## Table of work function and mean nearest-neighbour distance for films with (001) faces that contain silicon

Using PBEsol as implemented in Quantum ESPRESSO, the work function and mean nearest-neighbour distance were computed for 12 films with (001) faces that contain silicon. The table summarizes these values.

| crystal | crystal structure | film | work function (eV) | mean nearest-neighbour distance (Å) |
|---|---|---|---|---|
| SrLa3Si4(001) | – | 12 Å, Sr at the surface | 3.073 | 2.7478 |
| CaSi(001) | – | 8 Å, Ca at the surface | 3.498 | 2.7248 |
| ScSi(001) | Cmcm | 9.1 Å | 3.828 | 2.5596 |
| Ta2MoSi6(001) | C222 | 6.5 Å | 4.100 | 2.5553 |
| NbWSi4(001) | – | 12 Å, Si at the surface | 4.317 | 2.5549 |
| HfTiSi4(001) | P2/c | 8.4 Å | 4.183 | 2.5145 |
| LaNiSi2(001) | Cmcm | 8.2 Å | 3.877 | 2.5030 |
| Si13Ge2(001) | – | 10 Å, Ge at the surface | 4.147 | 2.4541 |
| Si(001) | I4_1/amd | 7.2 Å | 4.490 | 2.4354 |
| MnSi(001) | P2_13 | 6.7 Å | 4.391 | 2.3243 |
| TiNi2Si3(001) | – | 8 Å, Ti at the surface | 4.371 | 2.3220 |
| Ni2SiGe(001) | P2_1/m | 17.0 Å | 4.507 | 2.2879 |

The work function and the mean nearest-neighbour distance tend to move in opposite directions: most crystals with a larger work function have a smaller mean nearest-neighbour distance. The comparison of NbWSi4(001) with LaNiSi2(001) runs against this pattern. Although NbWSi4(001) has a larger work function (4.317 eV versus 3.877 eV), its mean nearest-neighbour distance of 2.5549 Å is larger than that of LaNiSi2(001) (2.5030 Å). Another case that runs against the tendency involves Si(001) and TiNi2Si3(001). The work function is larger for Si(001), at 4.490 eV, than for TiNi2Si3(001), at 4.371 eV, whereas the mean nearest-neighbour distance is larger for Si(001) (2.4354 Å) than for TiNi2Si3(001) (2.3220 Å). In this set, SrLa3Si4(001) stands at the top in mean nearest-neighbour distance, with 2.7478 Å, and Ni2SiGe(001) at the bottom, with 2.2879 Å.